Listed here are volume per atom, elastic constant C44 and minimum optical phonon frequency for 9 crystals of space group Pm-3m. They were obtained from calculations with VASP 6.6.1 at the LDA level.

\begin{tabular}{lrrr}
\hline
crystal & volume per atom (Å³) & C44 (GPa) & min. optical phonon at Γ (cm⁻¹) \\
\hline
Al3InN4 & 9.4 & 232 & 190 \\
Sc3AlSi & 23.2 & 25 & 56 \\
YAg3C & 16.4 & 25 & -52 \\
LaSc3B & 21.3 & 18 & 39 \\
Sc3TiN4 & 10.4 & 184 & 247 \\
RhRu3N & 12.1 & 136 & -174 \\
Sc3AuN & 16.0 & 61 & 105 \\
HfAg3C & 15.4 & 28 & -34 \\
Al3RhN & 11.8 & 80 & 103 \\
\hline
\end{tabular}

Of the crystals listed, Al3InN4 has the highest elastic constant C44, at 232 GPa, and LaSc3B the lowest, at 18 GPa. Crystals with a larger volume per atom tend to have a lower elastic constant C44, though not in every case. The tendency does not hold for Sc3AlSi compared with LaSc3B. With a larger volume per atom (23.2 Å³, against 21.3 Å³ for LaSc3B), Sc3AlSi has a higher elastic constant C44, 25 GPa against 18 GPa. Averaged over the 5 crystals that contain nitrogen, the elastic constant C44 is 139 GPa, against 24 GPa for the remaining crystals.

Where the table lists a negative phonon frequency, that frequency is imaginary, and the corresponding structure is not stable in this form.